## Point defects in crystals that contain tantalum, maximum shift of a host atom, defect formation energy and outward shift of the neighbours

The maximum shift of a host atom, defect formation energy and outward shift of the neighbours in this table come from SevenNet-0 calculations in SevenNet 0.13.0 and cover 10 point defects in crystals that contain tantalum.

| crystal | crystal structure | defect | max. shift of a host atom (Å) | defect formation energy (eV) | mean outward shift of neighbours (Å) |
|---|---|---|---|---|---|
| TaNbN2 | P-6m2 | Nb-on-Ta antisite, cell of 36 atoms | 0.02 | 0.040 | 0.02 |
| TaWN2 | P-6m2 | W-on-Ta antisite, −1.2% biaxial strain in the (0001) plane, cell of 36 atoms | 0.04 | 1.701 | 0.03 |
| TaV4Mo | F-43m | V-on-Ta antisite, cell of 24 atoms | 0.04 | 0.973 | -0.03 |
| ScTaN2 | P6_3/mmc | N vacancy, cell of 31 atoms | 0.05 | 3.647 | 0.02 |
| TaC | I4/mmm | C vacancy, −1.6% biaxial strain in the (001) plane, cell of 31 atoms | 0.06 | 0.600 | 0.03 |
| TaSbO5 | C2/m | Ta-on-Sb antisite, cell of 28 atoms | 0.10 | -5.679 | 0.00 |
| ScTaO4 | Cmmm | Sc-on-Ta antisite, −1.6% biaxial strain in the (001) plane, cell of 24 atoms | 0.12 | 3.371 | 0.10 |
| Li2TaNbO6 | R3 | Li vacancy (site 2 of 2), cell of 39 atoms | 0.13 | 4.338 | 0.10 |
| MgTa2O6 | P4_2/mnm | Mg vacancy, cell of 35 atoms | 0.15 | 8.342 | 0.11 |
| Ta2Nb3N5 | P-6m2 | Nb vacancy (site 2 of 2), cell of 39 atoms | 0.18 | 1.685 | 0.05 |

Of all entries, the Nb vacancy in Ta2Nb3N5 has the largest maximum shift of a host atom, at 0.18 Å, and the Nb-on-Ta antisite in TaNbN2 has the smallest, at 0.02 Å. I see a general tendency for a larger outward shift of the neighbours to go with a larger maximum shift of a host atom.

One case against the trend: for the W-on-Ta antisite in TaWN2 the outward shift of the neighbours is 0.03 Å and the maximum shift of a host atom is 0.04 Å, for the Ta-on-Sb antisite in TaSbO5 the outward shift of the neighbours is 0.00 Å and the maximum shift of a host atom is 0.10 Å. The larger outward shift of the neighbours here comes with the smaller maximum shift of a host atom. Mean maximum shift of a host atom: 0.12 Å for the 4 crystals that contain oxygen, 0.07 Å for all others. The defect energies assume neutral defects and atoms taken from or given to the pure elements.